# Minimum direct gaps of crystals that contain oxygen

Here we list minimum direct gaps for 13 crystals that contain oxygen. The calculations used HSE06 and were run in VASP 6.6.1. The crystal structures were relaxed with r2SCAN before these calculations. The mean atomic mass is not a calculated result. It follows from the formula.

```
crystal      structure  mean atomic mass (u)  minimum direct gap (eV)
Cd2SnO4           Imma                  58.2                      1.9
MgAs2O6        P-42_1m                  30.0                      1.9
La2TaAlO7         Cmmm                  54.3                      2.0
Mg2ZnCdO4         R-3m                  36.3                      3.4
ScV2GaO8           P-1                  28.7                      3.6
LaBiO3           P-3m1                  79.2                      3.6
ZrTiSnPb3O9         Cm                  68.2                      4.0
NaCoO2            R-3m                  28.5                      4.2
ZrHfSi2O8         Amm2                  37.8                      4.8
Sr3Hf2O7        I4/mmm                  61.0                      5.5
BaSc2B2O7          R32                  30.1                      5.7
ZrHfO4           P-4m2                  55.6                      6.0
MgSc2GeO6       P2_1/c                  28.3                      6.4
```

- Knowing the mean atomic mass of a crystal here does not help predict its minimum direct gap.
- Of the crystals listed, 3 contain hafnium. On average their minimum direct gap is 5.4 eV. The other crystals average 3.7 eV.
- A similar mean atomic mass does not mean a similar minimum direct gap. ScV2GaO8 and MgSc2GeO6 have 28.7 u and 28.3 u, but 3.6 eV and 6.4 eV.